This entry covers 9 crystals of two elements. Their Drude plasma energy and c-axis product of resistivity and mean free path come from LDA (VWN) calculations run in FLEUR MaX-R8.1. The crystal structures were relaxed with PBEsol before these calculations. The mean atomic mass needs no calculation, since the formula alone fixes it.

```json
[
  {"crystal": "PtIr (P4/mmm)", "mean atomic mass (u)": 193.65, "Drude plasma energy (eV)": 8.7, "c-axis product of resistivity and mean free path (×10⁻¹⁶ Ω m²)": 3.564},
  {"crystal": "PtIr (R-3m)", "mean atomic mass (u)": 193.65, "Drude plasma energy (eV)": 8.6, "c-axis product of resistivity and mean free path (×10⁻¹⁶ Ω m²)": 3.888},
  {"crystal": "PdIr (P4/mmm)", "mean atomic mass (u)": 149.32, "Drude plasma energy (eV)": 7.7, "c-axis product of resistivity and mean free path (×10⁻¹⁶ Ω m²)": 4.652},
  {"crystal": "CuIr (WC type)", "mean atomic mass (u)": 127.88, "Drude plasma energy (eV)": 6.1, "c-axis product of resistivity and mean free path (×10⁻¹⁶ Ω m²)": 7.806},
  {"crystal": "NiCu (P4/mmm)", "mean atomic mass (u)": 61.12, "Drude plasma energy (eV)": 5.9, "c-axis product of resistivity and mean free path (×10⁻¹⁶ Ω m²)": 8.781},
  {"crystal": "LiMg (P4/mmm)", "mean atomic mass (u)": 15.62, "Drude plasma energy (eV)": 7.0, "c-axis product of resistivity and mean free path (×10⁻¹⁶ Ω m²)": 9.661},
  {"crystal": "CuPt (WC type)", "mean atomic mass (u)": 129.31, "Drude plasma energy (eV)": 7.0, "c-axis product of resistivity and mean free path (×10⁻¹⁶ Ω m²)": 12.407},
  {"crystal": "TiH2 (I4/mmm)", "mean atomic mass (u)": 16.63, "Drude plasma energy (eV)": 3.2, "c-axis product of resistivity and mean free path (×10⁻¹⁶ Ω m²)": 13.468},
  {"crystal": "MoC (WC type)", "mean atomic mass (u)": 53.98, "Drude plasma energy (eV)": 4.3, "c-axis product of resistivity and mean free path (×10⁻¹⁶ Ω m²)": 18.355}
]
```

MoC has the largest c-axis product of resistivity and mean free path in the table, at 18.355 ×10⁻¹⁶ Ω m², and PtIr (P4/mmm) the smallest, at 3.564 ×10⁻¹⁶ Ω m². As a rule, the c-axis product of resistivity and mean free path goes down as the Drude plasma energy goes up, though not in every case. CuPt does not fit this tendency. Its Drude plasma energy is higher than that of NiCu (7.0 eV against 5.9 eV), yet its c-axis product of resistivity and mean free path is larger (12.407 ×10⁻¹⁶ Ω m² against 8.781 ×10⁻¹⁶ Ω m²). For the 4 crystals that contain iridium, the mean c-axis product of resistivity and mean free path is 4.978 ×10⁻¹⁶ Ω m², while the other crystals average 12.534 ×10⁻¹⁶ Ω m².